Here we collect calculated values of the distance to the site's neighbours and change in volume per atom for 14 point defects in crystals that contain copper. Every value comes from MACE-MPA-0 calculations run in MACE.

```json
[
  {"crystal": "CuPN2", "crystal structure": "I-42d", "defect": "Ni-doped, cell of 32 atoms", "mean distance to neighbours (Å)": 1.9036, "change in volume (%)": 0.92},
  {"crystal": "Ga2CuSiN4", "crystal structure": "P-6m2", "defect": "Sb-doped, cell of 32 atoms", "mean distance to neighbours (Å)": 2.0913, "change in volume (%)": 3.84},
  {"crystal": "VCu3Se4", "crystal structure": "P-43m", "defect": "25% As", "mean distance to neighbours (Å)": 2.3904, "change in volume (%)": -0.31},
  {"crystal": "MgCu2SiSe4", "crystal structure": "Pmn2_1", "defect": "Ge-doped, cell of 32 atoms", "mean distance to neighbours (Å)": 2.4223, "change in volume (%)": 0.87},
  {"crystal": "InCuSe2", "crystal structure": "I-42d", "defect": "Mo-doped, cell of 32 atoms", "mean distance to neighbours (Å)": 2.4790, "change in volume (%)": -0.96},
  {"crystal": "Ti2CuS4", "crystal structure": "spinel", "defect": "Zr-doped, cell of 28 atoms", "mean distance to neighbours (Å)": 2.5676, "change in volume (%)": 1.64},
  {"crystal": "Al10Cu4Ru", "crystal structure": "R-3m", "defect": "10% Cd", "mean distance to neighbours (Å)": 2.6258, "change in volume (%)": 2.81},
  {"crystal": "Cu3Pt", "crystal structure": "Cu3Au type", "defect": "Mn-doped, cell of 32 atoms", "mean distance to neighbours (Å)": 2.6524, "change in volume (%)": 0.53},
  {"crystal": "Al2NiCu", "crystal structure": "P4/mmm", "defect": "25% Au", "mean distance to neighbours (Å)": 2.6803, "change in volume (%)": 3.22},
  {"crystal": "Cu2Ag", "crystal structure": "P-3m1", "defect": "Cd-doped, cell of 27 atoms", "mean distance to neighbours (Å)": 2.7784, "change in volume (%)": 0.59},
  {"crystal": "Cu3Sn", "crystal structure": "P6_3/mmc", "defect": "Au-doped, cell of 24 atoms", "mean distance to neighbours (Å)": 2.8000, "change in volume (%)": 2.20},
  {"crystal": "InCuAgPt", "crystal structure": "Pmmm", "defect": "12.5% Zn", "mean distance to neighbours (Å)": 2.8642, "change in volume (%)": 0.34},
  {"crystal": "TlCu2Te2", "crystal structure": "I4/mmm", "defect": "Cd-doped, cell of 25 atoms", "mean distance to neighbours (Å)": 2.9329, "change in volume (%)": 3.19},
  {"crystal": "Ti2CuAu", "crystal structure": "P4mm", "defect": "12.5% Zr", "mean distance to neighbours (Å)": 2.9643, "change in volume (%)": 2.51}
]
```

The change in volume per atom and the distance to the site's neighbours show no obvious connection across these crystals. Of the crystals listed, Ti2CuAu with 12.5% Zr has the largest distance to the site's neighbours (2.9643 Å) and Ni-doped CuPN2 the smallest (1.9036 Å).